The table lists the volume per atom and bulk modulus of 15 crystals of space group P-6m2 that contain copper, as calculated with PET-OMat-S in UPET 0.3.1.

| crystal | volume per atom (Å³) | bulk modulus (GPa) |
|---|---|---|
| Cu2BiSb | 20.8 | 72.24 |
| Cu2SnBi | 20.6 | 72.77 |
| Cu2AgSb | 18.2 | 86.44 |
| InNi2Cu | 15.5 | 116.17 |
| Mn2CoCuGeSn | 14.2 | 105.67 |
| AlCu12Sn3 | 13.9 | 109.25 |
| CoCuPt2 | 13.8 | 198.79 |
| Co2CuAg | 13.0 | 142.95 |
| CoCuRu2 | 12.7 | 211.52 |
| Cu6PtRh | 12.7 | 166.95 |
| Ni2CuPt | 12.6 | 193.36 |
| Co3NiCu3Hg | 12.5 | 149.11 |
| Ni2CuMo | 12.5 | 181.00 |
| Co3NiCu3Ag | 12.1 | 152.59 |
| Co3Cu | 11.1 | 171.75 |

A tendency can be seen for the bulk modulus to be lower in crystals whose volume per atom is larger. CoCuPt2 and Co3NiCu3Hg go against this. Although the volume per atom of CoCuPt2 (13.8 Å³) is larger than that of Co3NiCu3Hg (12.5 Å³), a higher bulk modulus is obtained for CoCuPt2: 198.79 GPa against 149.11 GPa. Averaged over the 7 crystals that contain cobalt, the volume per atom is 12.8 Å³. For the remaining crystals, the average is 15.8 Å³. The volume per atom of Cu2BiSb, 20.8 Å³, is the largest value in the table. At the other end, 11.1 Å³ is obtained for Co3Cu. CoCuRu2 and Co3NiCu3Hg have nearly the same volume per atom (12.7 Å³ and 12.5 Å³) but clearly different bulk modulus values (211.52 GPa and 149.11 GPa).